## Properties of crystals of space group C2/m: minimum direct gap and mean nearest-neighbour distance

The table lists the minimum direct gap and mean nearest-neighbour distance of 9 crystals of space group C2/m, as calculated with r2SCAN in GPAW 26.7.0.

| crystal | minimum direct gap (eV) | mean nearest-neighbour distance (Å) |
|---|---|---|
| Pb6Te2SeS3 | 0.8 | 3.027 |
| RbSb2 | 0.9 | 3.166 |
| BaBiO3 | 1.3 | 2.260 |
| SiGe2 | 1.3 | 2.391 |
| MgZn2SnO4 | 1.6 | 2.115 |
| SiGe3O8 | 3.1 | 1.825 |
| Ta2O5 | 3.8 | 1.869 |
| Zr2Al2O7 | 4.1 | 1.810 |
| NaN3 | 4.9 | 1.491 |

Crystals with a larger mean nearest-neighbour distance mostly have a smaller minimum direct gap. Not all crystals follow this pattern. For RbSb2, the mean nearest-neighbour distance is 3.166 Å and thus larger than the 3.027 Å of Pb6Te2SeS3, while the minimum direct gap of RbSb2 (0.9 eV) is larger than that of Pb6Te2SeS3 (0.8 eV).